# Lattice parameter a and formation energy of crystals of space group P4mm that contain germanium from calculation

For this numerical experiment the lattice parameter a and formation energy of 9 crystals of space group P4mm that contain germanium were calculated with r2SCAN, using the unnamed code, and the results are collected in the following table. The mean atomic mass listed for each crystal follows from its formula alone and does not come from the calculations.

```
crystal	mean atomic mass (u)	a (Å)	formation energy (eV/atom)
VIrRuGe	104.2	2.86	-0.24
IrRuSiGe	98.5	2.90	-0.27
TiTaV2Ge2	79.3	3.57	-0.55
WMoSi3Ge	72.8	3.23	-0.28
Ni2Pd2SiGe	71.8	3.57	-0.55
Zr2V2SiGe	64.2	3.70	-0.79
Zr2Ge2SO	62.6	3.47	-1.40
Ti2V2SiGe	49.7	3.55	-0.68
Sc2V2SiGe	48.8	3.74	-0.70
```

The lattice parameter a and the mean atomic mass broadly move in opposite directions, so that crystals whose lattice parameter a is larger usually have a lower mean atomic mass. An exception to the trend appears when TiTaV2Ge2 is compared with Zr2Ge2SO. The lattice parameter a of TiTaV2Ge2, 3.57 Å, is larger than that of Zr2Ge2SO, 3.47 Å, and still its mean atomic mass is higher, 79.3 u against 62.6 u.